**Results for crystals that contain zinc: volume per atom and density**

This table gives calculated values, not measured ones: the volume per atom and density of 14 crystals that contain zinc, obtained with LDA in VASP. We take the mean atomic mass from the formula, not from the calculations. Volumes from LDA tend to come out slightly below measured values, which makes the densities slightly too high.

```
crystal        structure  mean atomic mass (u)  volume per atom (Å³)  density (g/cm³)
ZnSn3              Fm-3m                105.38                 23.29              7.5
ZnGeAs2            P-4m2                 71.96                 21.84              5.5
ZnGaAs2            I-42d                 71.24                 21.57              5.5
ZnHg3              Fm-3m                166.79                 20.90             13.3
BaZnAsF           P4/nmm                 74.16                 20.22              6.1
ZnCu2SiSe4        Pmn2_1                 67.06                 20.16              5.5
ZnGeP2             I-42d                 49.99                 19.22              4.3
ZrZn           CsCl type                 78.30                 17.38              7.5
CaZn3              Fm-3m                 59.05                 16.68              5.9
ScZn3              Fm-3m                 60.27                 14.76              6.8
ZnNi              P4/mmm                 62.04                 11.10              9.3
Zn2C        antifluorite                 47.59                 10.91              7.2
ZnWO4               P2/c                 52.20                 10.61              8.2
Mg2ZnO3            P-3m1                 27.00                  9.05              5.0
```

- Where the mean atomic mass is higher, the volume per atom is mostly larger too.
- ZnNi departs from this tendency: its mean atomic mass is higher than that of ZnGeP2 (62.04 u against 49.99 u), yet its volume per atom is smaller (11.10 Å³ against 19.22 Å³).
- Mg2ZnO3 marks the lower end of the volume per atom values with 9.05 Å³, and ZnSn3 the upper end with 23.29 Å³.
- For the 3 crystals that contain arsenic, the mean volume per atom comes to 21.21 Å³. The remaining crystals average 15.82 Å³.